# Crystals of space group P4/mmm, volume per atom and density from calculation

Table contents: volume per atom and density of 9 crystals of space group P4/mmm, from EAM calculations performed with LAMMPS. The mean atomic masses listed are formula-based values, not calculation results.

| crystal | mean atomic mass (u) | volume per atom (Å³) | density (g/cm³) |
|---|---|---|---|
| Fe7Ni | 56.2 | 11.52 | 8.1 |
| Fe3Co | 56.6 | 11.54 | 8.1 |
| Fe6CoNi5 | 57.3 | 11.34 | 8.4 |
| Fe2CoCu | 58.5 | 11.69 | 8.3 |
| Co2NiAg | 71.1 | 12.87 | 9.2 |
| Fe6CoPd5 | 77.2 | 13.08 | 9.8 |
| CoNi2Cu4Pt | 78.2 | 11.50 | 11.3 |
| CoAg | 83.4 | 14.30 | 9.7 |
| Fe6CoPt5 | 114.1 | 12.51 | 15.1 |

For Fe6CoNi5 8.4 g/cm³, Fe6CoPd5 9.8 g/cm³, Fe6CoPt5 15.1 g/cm³, where a single element is replaced by its heavier homologue, the density rises at every step. A higher mean atomic mass is mostly accompanied by a higher density. Fe2CoCu deviates from this trend: its mean atomic mass (58.5 u) exceeds that of Fe6CoNi5 (57.3 u), yet its density (8.3 g/cm³) is lower than that of Fe6CoNi5 (8.4 g/cm³).